# Degree of spin polarisation near the Fermi level and maximum atomic spin moment in crystals of space group Pm-3m

Below you find the degree of spin polarisation near the Fermi level and maximum atomic spin moment of 9 crystals of space group Pm-3m. None of these values were measured. They were calculated with PBEsol in FLEUR. The crystal structures were relaxed before these calculations. This was done with another method, PBE. One column is different from the others. The mean atomic mass comes from the formula, not from the calculations.

```
crystal,degree of spin polarisation (%),mean atomic mass (u),max. spin moment of an atom (μB)
Co3PbC,19,79.2,0.7
Mn3SnC,35,59.1,1.1
Mn3GaC,40,49.3,1.3
Mn3AlC,42,40.8,1.3
AlFe3C,57,41.3,1.1
GaFe3C,58,49.9,1.1
ZnFe3C,73,49.0,1.4
Eu3CoO4,82,72.4,6.5
Eu3CdO4,93,79.0,6.7
```

Now compare the maximum atomic spin moment with the degree of spin polarisation near the Fermi level. Crystals with a larger maximum atomic spin moment mostly have a higher degree of spin polarisation near the Fermi level as well. This is a tendency, not a strict rule. Be careful with this trend. For Mn3GaC, the maximum atomic spin moment is 1.3 μB and the degree of spin polarisation near the Fermi level is 40 %. For GaFe3C, the maximum atomic spin moment is 1.1 μB and the degree of spin polarisation near the Fermi level is 58 %. Here the larger maximum atomic spin moment comes with a degree of spin polarisation near the Fermi level that is lower. The maximum atomic spin moment is largest for Eu3CdO4. Its value is 6.7 μB. The maximum atomic spin moment is smallest for Co3PbC. Its value is 0.7 μB.